# Mean nearest-neighbour distance and band gap of films that contain caesium

This entry collects the mean nearest-neighbour distance and band gap of 10 films that contain caesium. All values come from PBEsol calculations run in Quantum ESPRESSO 7.5.

```
crystal	crystal structure	film	mean nearest-neighbour distance (Å)	band gap (eV)
CsI(001)	rock salt	15.3 Å	3.78	3.93
Cs2Te(001)	Pnma	17.1 Å	3.68	1.76
Cs2KI3(001)	–	10 Å, Cs at the surface	3.50	3.78
CsKS(110)	half-Heusler	5.5 Å	3.12	1.82
CsSrBr3(100)	Pnma	8.4 Å	3.03	4.21
Cs2IF(100)	P4/mbm	4.4 Å	3.00	2.62
CsCdBr3(10-10)	P6_3/mmc	13.2 Å	2.94	3.01
CsZrBr3(10-10)	P6_3/mmc	20.7 Å	2.93	0.00
Cs4PF(100)	Pmn2_1	5.7 Å	2.86	0.00
CsSO2F(010)	Pnma	6.3 Å	1.86	4.41
```

Whatever the band gap, the mean nearest-neighbour distance varies without any evident dependence on it in this set. The mean nearest-neighbour distance ranges from 1.86 Å for CsSO2F(010) to 3.78 Å for CsI(001).